## Formation energy and mean nearest-neighbour distance of crystals that contain barium

The table below lists the formation energy and mean nearest-neighbour distance of 10 crystals that contain barium, calculated with SevenNet-0 in SevenNet 0.13.0.

```
crystal              formation energy (eV/atom)  mean nearest-neighbour distance (Å)
BaSr3HF7 (Amm2)                           −3.47                                2.538
BaSrHf2O6 (P4/mmm)                        −3.41                                2.249
BaSrPbF6 (P3m1)                           −3.38                                2.563
BaSr2Zr3O9 (P4/mmm)                       −3.24                                2.275
Ba3SrNb2O9 (P-3m1)                        −2.88                                2.197
Ba4TiSn3O12 (Im-3m)                       −2.46                                2.226
BaCaSnO4 (Cmc2_1)                         −2.36                                2.189
Ba2NbBiO6 (P4/mmm)                        −2.36                                2.279
BaBiO3 (R-3)                              −1.87                                2.307
BaAg2S2 (P-3m1)                           −0.90                                2.784
```

Plotting the formation energy against the mean nearest-neighbour distance for these entries gives no recognizable trend.

The calculations leave open whether each of these crystals can be made. Some exist only on paper.